The table below lists the density of states near the Fermi level and defect formation energy of 11 boron interstitials, which we calculate with PBEsol in VASP 6.6.1.

<table>
<tr><th>crystal</th><th>crystal structure</th><th>defect</th><th>DOS within 0.4 eV of the Fermi level (states/eV per atom)</th><th>defect formation energy (eV)</th></tr>
<tr><td>IrO2</td><td>P4_2/mnm</td><td>B interstitial, cell of 25 atoms</td><td>0.4</td><td>0.47</td></tr>
<tr><td>Zr4HfTiSi4</td><td>P4/m</td><td>B interstitial, cell of 31 atoms</td><td>0.7</td><td>-0.79</td></tr>
<tr><td>HfGe2</td><td>Cmcm</td><td>B interstitial, cell of 31 atoms</td><td>0.3</td><td>2.34</td></tr>
<tr><td>Ti3PtSi4</td><td>Pm</td><td>B interstitial, cell of 33 atoms</td><td>0.5</td><td>0.43</td></tr>
<tr><td>WMoN2</td><td>P6_3/mmc</td><td>B interstitial, cell of 33 atoms</td><td>0.4</td><td>4.24</td></tr>
<tr><td>Pd3Ru</td><td>P6_3/mmc</td><td>B interstitial, cell of 25 atoms</td><td>1.4</td><td>-0.55</td></tr>
<tr><td>TaN</td><td>WC type</td><td>B interstitial, −2.4% biaxial strain in the (0001) plane, cell of 37 atoms</td><td>0.2</td><td>6.12</td></tr>
<tr><td>TiNbC2</td><td>P4/mmm</td><td>B interstitial, cell of 33 atoms</td><td>0.3</td><td>2.30</td></tr>
<tr><td>TaB</td><td>Cmcm</td><td>B interstitial, cell of 29 atoms</td><td>0.2</td><td>5.79</td></tr>
<tr><td>TiSi2</td><td>Fddd</td><td>B interstitial, cell of 37 atoms</td><td>0.3</td><td>0.71</td></tr>
<tr><td>Ta2Nb3N5</td><td>P-6m2</td><td>B interstitial, cell of 41 atoms</td><td>0.2</td><td>4.90</td></tr>
</table>

On the whole, the defect formation energy falls as the density of states near the Fermi level rises, with some exceptions. An exception is the B interstitial in WMoN2: its density of states near the Fermi level of 0.4 states/eV per atom is higher than that of the B interstitial in TiSi2 (0.3 states/eV per atom), while its defect formation energy of 4.24 eV is higher than that of the B interstitial in TiSi2 (0.71 eV). The defect formation energy ranges from -0.79 eV for the B interstitial in Zr4HfTiSi4 to 6.12 eV for the B interstitial in TaN. Splitting the table, we find a mean defect formation energy of 5.60 eV for the 3 crystals that contain tantalum and of 1.14 eV for the rest.

Each defect is neutral, and its energy counts the atoms it adds or removes against the pure elements.